# Net spin moment per atom, density of states near the Fermi level and degree of spin polarisation near the Fermi level of crystals that contain vanadium

The table gives the net spin moment per atom, density of states near the Fermi level and degree of spin polarisation near the Fermi level calculated for 9 crystals that contain vanadium. The calculations were performed with FLEUR at the WC level. Prior to these calculations, all structures were relaxed at the r2SCAN level.

```
crystal   structure  net moment per atom (μB)  DOS within 0.2 eV of the Fermi level (states/eV per atom)  degree of spin polarisation (%)
HfVO4        P4/mmm                      0.17                                                       0.38                           100.00
VO2        P4_2/mnm                      0.33                                                       0.51                            89.74
HfVO4          R-3m                      0.17                                                       0.51                           100.00
Ti3VN4        Pm-3m                      0.09                                                       0.58                            19.60
VAg3     Cu3Au type                      0.87                                                       0.71                            34.26
VCu3       P6_3/mmc                      0.44                                                       0.89                             9.92
VCo       CsCl type                      0.93                                                       1.04                            71.46
V3Zn     Cu3Au type                      0.19                                                       1.48                             4.78
VRh       CsCl type                      0.82                                                       1.56                            53.70
```

Averaged over the 3 crystals that contain oxygen, the degree of spin polarisation near the Fermi level is 96.58 %. For the rest of the table, the average is 32.29 %. A tendency for the density of states near the Fermi level to be lower in crystals whose degree of spin polarisation near the Fermi level is higher can be seen in the table. This tendency does not hold for VCo and Ti3VN4. Although VCo has the higher degree of spin polarisation near the Fermi level of the two (71.46 % against 19.60 %), its density of states near the Fermi level, 1.04 states/eV per atom, is higher than that of Ti3VN4, 0.58 states/eV per atom.